### Calculated band gaps of crystals that contain selenium

Calculated values of band gaps for 18 crystals that contain selenium follow. Method: r2SCAN+D4. Program: the unnamed code. Keep in mind where the structures come from. They were relaxed earlier with r2SCAN. A note on the mass column. No calculation is needed for it. It comes from the chemical formula alone.

| crystal | band gap (eV) | mean atomic mass (u) |
|---|---|---|
| Li2Al2SeS3 (C2) | 3.842 | 30 |
| Li2AlInSeS3 (P1) | 3.217 | 41 |
| CuAg2SeC3S2N3 (Cm) | 2.254 | 42 |
| CuAg2Se2C3SN3 (Cm) | 2.158 | 46 |
| CuAg2Se3C3N3 (Cm) | 2.027 | 50 |
| Li2In2SeS3 (C2) | 2.499 | 52 |
| CaMg3Se4 (Cm) | 3.195 | 54 |
| Mg4ZnHgSe2S4 (Cm) | 2.018 | 54 |
| Zn2BeSe2S (P3m1) | 2.534 | 55 |
| Mg3Zn2HgSe2S4 (Cm) | 1.793 | 58 |
| MgZnSe2 (P3m1) | 2.240 | 62 |
| MgZn4HgSe2S4 (Cm) | 1.535 | 64 |
| Zn5HgSe2S4 (Cm) | 1.372 | 68 |
| ZnAlGaSe4 (I-4) | 2.545 | 68 |
| ZnSe (wurtzite) | 1.919 | 72 |
| Cd2SeS (R3m) | 1.176 | 84 |
| GaInSe3 (C2/m) | 0.000 | 84 |
| ZnCd2Se3 (Cc) | 1.231 | 88 |

Now compare band gap and mean atomic mass. Crystals with a larger band gap mostly have a lower mean atomic mass. This is a tendency, not a strict rule. The trend does not hold for every pair. Compare ZnAlGaSe4 with CuAg2Se3C3N3. The band gap of ZnAlGaSe4 is 2.545 eV, that of CuAg2Se3C3N3 is 2.027 eV. But the mean atomic mass of ZnAlGaSe4 is higher, at 68 u against 50 u. CaMg3Se4 and CuAg2SeC3S2N3 likewise go against the tendency. With 3.195 eV, CaMg3Se4 has a larger band gap than CuAg2SeC3S2N3, which has 2.254 eV. But the mean atomic mass of CaMg3Se4 is higher: 54 u, compared with 42 u for CuAg2SeC3S2N3. Look at the 3 crystals that contain aluminium. On average their band gap is 3.201 eV. For all the others it is 1.863 eV.

A word of caution. These calculations do not show whether a crystal can be made. Some of the crystals here exist only on paper.